## Electron affinity, minimum direct gap, mean nearest-neighbour distance and ionisation energy across a set of films that contain indium

This table covers 16 films that contain indium. For each crystal it gives electron affinity, minimum direct gap, mean nearest-neighbour distance and ionisation energy. The values come from PBE calculations run in VASP 6.6.1.

```
crystal             crystal structure                     film  electron affinity (eV)  minimum direct gap (eV)  mean nearest-neighbour distance (Å)  ionisation energy (eV)
Sc3AlInN5(010)                   Imm2                    9.0 Å                   2.810                    1.192                                2.173                   3.998
YSc2InN4(110)                       –  10 Å, In at the surface                   3.798                    0.520                                2.253                   4.182
YSc2In2N5(010)                   Imm2                    9.4 Å                   2.571                    1.334                                2.272                   3.905
In3AsPN(010)                       Cm                    6.1 Å                   4.346                    0.876                                2.306                   5.048
Al2InAs2P(100)                   Imm2                    4.1 Å                   3.641                    1.954                                2.404                   5.534
AlIn2AsP2(11-20)                 P3m1                    4.2 Å                   3.570                    1.996                                2.438                   5.518
In2Se3(110)                      Imm2                    7.7 Å                   4.507                    1.524                                2.552                   6.001
Ga2InSb2As(11-20)                P3m1                    4.4 Å                   3.818                    1.382                                2.585                   4.987
In2SbP(11-20)                     R3m                    8.9 Å                   3.980                    0.860                                2.640                   4.839
AlGaInSb3(11-20)                 P3m1                    4.5 Å                   3.775                    1.331                                2.681                   4.924
Al3Ga2InSb6(10-10)               P31m                   13.3 Å                   4.008                    0.960                                2.690                   4.794
Al2GaIn2Sb5(11-20)                R3m                    4.5 Å                   3.780                    1.340                                2.704                   4.946
GaIn4Sb3As2(11-20)                R3m                    6.8 Å                   4.340                    0.634                                2.705                   4.750
In2SbAs(110)                        –   9 Å, As at the surface                   4.155                    0.564                                2.743                   4.719
AlGaIn2Sb4(11-20)                 R3m                    6.8 Å                   4.465                    0.528                                2.753                   4.694
AlInBiSb(11-20)                   R3m                    9.2 Å                   3.850                    0.727                                2.757                   4.488
```

The minimum direct gap and the ionisation energy mostly rise together. Where the minimum direct gap is larger, the ionisation energy is usually higher too. YSc2In2N5(010) and GaIn4Sb3As2(11-20) are an example of an exception. Although the minimum direct gap of YSc2In2N5(010) is larger, at 1.334 eV against 0.634 eV, its ionisation energy is lower, at 3.905 eV against 4.750 eV. The ionisation energy ranges from 3.905 eV for YSc2In2N5(010) to 6.001 eV for In2Se3(110). YSc2In2N5(010) and Al2GaIn2Sb5(11-20) stand close together in minimum direct gap, at 1.334 eV and 1.340 eV. In ionisation energy they are clearly apart, at 3.905 eV and 4.946 eV. Of the crystals in the table, 3 contain scandium. Their mean ionisation energy is 4.028 eV. For the rest the mean is 5.019 eV.